Electron affinity, band gap, surface energy and ionisation energy for films with (001) faces

This table holds electron affinity, band gap, surface energy and ionisation energy of 13 films with (001) faces, all worked out by calculation in VASP 6.6.1 with LDA.

```
crystal        crystal structure    film  electron affinity (eV)  band gap (eV)  surface energy (J/m²)  ionisation energy (eV)
PbS(001)               rock salt  17.5 Å                   3.779          0.791                    0.3                   4.570
AlGaInN3(001)               P2_1  14.6 Å                   4.632          1.710                    2.2                   6.342
TiO2(001)                 rutile  14.6 Å                   4.148          2.175                    1.6                   6.323
BaCO3(001)                  Pnma   8.9 Å                   0.751          3.636                    0.6                   4.387
RbF(001)               rock salt  13.7 Å                   0.899          5.180                    0.2                   6.080
SiO2(001)               P4_12_12  10.3 Å                   4.495          3.679                    2.3                   8.173
Mg4ZnO5(001)                Immm  22.1 Å                   2.869          2.020                    2.5                   4.888
Ga2O3(001)                  C2/m  16.8 Å                   5.820          1.252                    1.5                   7.071
RuP4(001)                    P-1  11.6 Å                   5.019          0.159                    1.8                   5.178
MgSe(001)              rock salt  13.6 Å                   3.731          1.718                    0.5                   5.449
MgF2(001)                 rutile   4.5 Å                   2.105          5.656                    1.4                   7.760
CaO(001)               rock salt  14.2 Å                   1.264          3.126                    0.8                   4.390
Ba2SnO4(001)              I4/mmm  19.8 Å                   1.366          2.720                    0.6                   4.086
```

Broadly, as the electron affinity rises here, the band gap falls. SiO2(001) goes against this. Its electron affinity is larger than that of Mg4ZnO5(001) (4.495 eV against 2.869 eV), yet its band gap is larger (3.679 eV against 2.020 eV).